The table lists minimum direct gap and effective hole mass for 20 crystals of three elements, all calculated with PBE+D3 in CP2K 2026.2.

| crystal | structure | minimum direct gap (eV) | hole mass (mₑ) |
|---|---|---|---|
| ZnCd4Te5 | Imm2 | 0.682 | 0.1 |
| Zn4CdSe5 | I-4m2 | 1.039 | 0.2 |
| B2PN | P-4m2 | 0.532 | 0.3 |
| BiSb3S6 | Cm | 0.311 | 0.3 |
| MgZn2Se3 | Imm2 | 1.674 | 0.3 |
| CaMg2N2 | P-3m1 | 1.919 | 0.4 |
| LuBiO3 | P3m1 | 1.535 | 0.5 |
| MgZn3O4 | Cm | 1.244 | 0.6 |
| Ge2CO2 | I-4m2 | 1.384 | 0.7 |
| BiSCl | Pnma | 1.835 | 0.7 |
| Sn4SeS7 | Cm | 1.090 | 0.8 |
| MgSbSe3 | R-3 | 1.019 | 0.8 |
| MgGeO3 | Pnma | 2.537 | 1.2 |
| K5NaSe3 | P-62m | 1.116 | 1.2 |
| SrSbSe3 | R-3 | 1.388 | 1.4 |
| Na3HI2 | P4/mmm | 3.361 | 1.4 |
| SnPbO2 | P4mm | 1.872 | 2.0 |
| AgNO3 | R-3c | 1.870 | 2.2 |
| Cs3HI2 | P4/mmm | 2.982 | 2.3 |
| GeSnF8 | C2/m | 3.206 | 3.6 |

Most crystals with a larger minimum direct gap have a larger effective hole mass too, but the trend is not strict. The trend fails for MgZn2Se3 and MgSbSe3. Although the minimum direct gap of MgZn2Se3 is larger (1.674 eV, against 1.019 eV), its effective hole mass is smaller, at 0.3 mₑ against 0.8 mₑ. Range of effective hole mass: from 0.1 mₑ for ZnCd4Te5 up to 3.6 mₑ for GeSnF8. For the 3 entries that contain tin, the mean effective hole mass comes to 2.1 mₑ, against 0.9 mₑ for the others. Similar minimum direct gap, different effective hole mass: BiSCl has 1.835 eV and 0.7 mₑ, AgNO3 has 1.870 eV and 2.2 mₑ.